## Effective hole mass and mean nearest-neighbour distance of crystals that contain iodine from calculation

Calculations with SCAN in GPAW 26.7.0 supply the effective hole mass and mean nearest-neighbour distance of the 6 crystals that contain iodine gathered in the following table.

```
crystal         structure  hole mass (mₑ)  mean nearest-neighbour distance (Å)
CsPbI3   cubic perovskite            0.14                                 3.42
KI              rock salt            1.08                                 3.53
CsTlI2              P-3m1            1.21                                 3.62
KI              CsCl type            0.83                                 3.69
RbI             CsCl type            0.91                                 3.82
CsI             CsCl type            1.00                                 3.98
```

In this table the effective hole mass and the mean nearest-neighbour distance show no clear relation. In the series KI (CsCl type) 3.69 Å, RbI 3.82 Å, CsI 3.98 Å, the mean nearest-neighbour distance increases steadily from one member to the next.